For 13 crystals that contain oxygen, the density and volume per atom were calculated with PBE using VASP 6.6.1, and the results are given below. The mean atomic mass is not a calculated result but follows from the formula.

```
crystal   structure  density (g/cm³)  volume per atom (Å³)  mean atomic mass (u)
Ba7O          Fm-3m             3.87                  52.4                   122
Sr4Ta2O      P4/nmm             5.76                  30.0                   104
In2O          P-3m1             6.29                  21.6                    82
TaPbO4           P2             8.90                  14.1                    75
In3O2         P-6m2             6.69                  18.7                    75
CdSb2O4          P1             5.88                  16.9                    60
InGe2O2      P4/mmm             4.63                  20.9                    58
MgCd2O3      Cmc2_1             5.42                  15.2                    50
Be3Cd2O3       R-3m             4.46                  14.0                    37
SrAlO4         P2/m             4.12                  12.0                    30
Be2CdO3       P-3m1             5.88                   8.4                    30
Na3AlO3      P4/mmm             2.27                  15.0                    21
B2O            R-3m             3.13                   6.7                    13
```

In this table, volume per atom and mean atomic mass tend to rise together. InGe2O2 has a larger volume per atom than TaPbO4 (20.9 Å³ against 14.1 Å³), yet its mean atomic mass is lower: 58 u against 75 u. The volume per atom ranges from 6.7 Å³ for B2O to 52.4 Å³ for Ba7O.